For 12 crystals that contain gallium, the table gives the Young's modulus, transverse speed of sound, longitudinal speed of sound and Poisson's ratio as obtained from MACE-MPA-0 calculations carried out with MACE.

\begin{tabular}{lrrrr}
\hline
crystal & Young's modulus (GPa) & transverse speed of sound (km/s) & longitudinal speed of sound (km/s) & Poisson's ratio \\
\hline
VGaC2 (R3m) & 160.16 & 3.467 & 6.98 & 0.34 \\
BaSrAl4Ga4 (C2/m) & 73.80 & 2.528 & 4.42 & 0.26 \\
ZnAl2Ga2CdO8 (Imm2) & 179.71 & 3.530 & 6.83 & 0.32 \\
ScTaAlGa (Pmm2) & 162.08 & 2.861 & 5.15 & 0.28 \\
Ga2Ag2TeSe3 (Fmm2) & 36.51 & 1.565 & 3.29 & 0.35 \\
Al2GaBN4 (Pmm2) & 295.35 & 5.311 & 9.44 & 0.27 \\
Y6ScGaN8 (P2/m) & 213.93 & 3.853 & 6.80 & 0.26 \\
AlGaPN (Pmn2\_1) & 110.97 & 3.380 & 6.18 & 0.29 \\
Ga4InAs5 (R3m) & 69.92 & 2.292 & 4.27 & 0.30 \\
GaFe5 (Cmmm) & 199.46 & 3.098 & 5.89 & 0.31 \\
Na2GaInS4 (I-4) & 32.69 & 2.047 & 4.12 & 0.34 \\
GaB3Sb3P (R3m) & 95.64 & 2.546 & 5.12 & 0.34 \\
\hline
\end{tabular}

Crystals with a higher transverse speed of sound tend to have a higher Young's modulus as well, although the trend is not without exceptions. VGaC2 and GaFe5 go against this trend. VGaC2 has the higher transverse speed of sound of the two (3.467 km/s against 3.098 km/s), yet its Young's modulus, 160.16 GPa, is lower than that of GaFe5, 199.46 GPa.